The table lists transverse speed of sound, shear modulus, volume per atom and formation energy for 12 crystals of space group Fm-3m. All values were calculated with PET-MAD-S 1.6 in UPET 0.3.1.

| crystal | transverse speed of sound (km/s) | shear modulus (GPa) | volume per atom (Å³) | formation energy (eV/atom) |
|---|---|---|---|---|
| K2MgZnF6 | 3.5 | 45.5 | 12.88 | -3.232 |
| Cs2MgZnF6 | 2.6 | 35.7 | 14.85 | -3.125 |
| Cs2CdPbF6 | 1.9 | 21.7 | 20.01 | -2.742 |
| RbKCd2F6 | 2.4 | 26.0 | 16.95 | -2.721 |
| LuYCl6 | 2.5 | 17.3 | 35.66 | -2.545 |
| Cs2CdPbCl6 | 1.7 | 11.8 | 32.56 | -1.801 |
| Cs2CdPbBr6 | 1.5 | 10.4 | 37.73 | -1.602 |
| Cs2CdPbI6 | 1.3 | 7.6 | 46.38 | -1.302 |
| Sr6BiSbN2 | 2.7 | 37.4 | 28.10 | -1.128 |
| Y6Tl2SiC | 2.7 | 43.5 | 26.83 | -0.491 |
| BaSrIn6 | 1.8 | 20.1 | 29.55 | -0.370 |
| Nb3Mo | 1.8 | 29.7 | 17.47 | -0.033 |

The transverse speed of sound of K2MgZnF6 is the highest here, at 3.5 km/s. That of Cs2CdPbI6 is the lowest, at 1.3 km/s. Transverse speed of sound and shear modulus go together, as a rule. A higher transverse speed of sound mostly comes with a higher shear modulus. LuYCl6 breaks the tendency. With 2.5 km/s, its transverse speed of sound is higher than the 1.8 km/s of Nb3Mo. Its shear modulus of 17.3 GPa is lower than the 29.7 GPa of Nb3Mo. Split the table. The 4 crystals that contain lead average 1.6 km/s in transverse speed of sound, the remaining ones 2.5 km/s.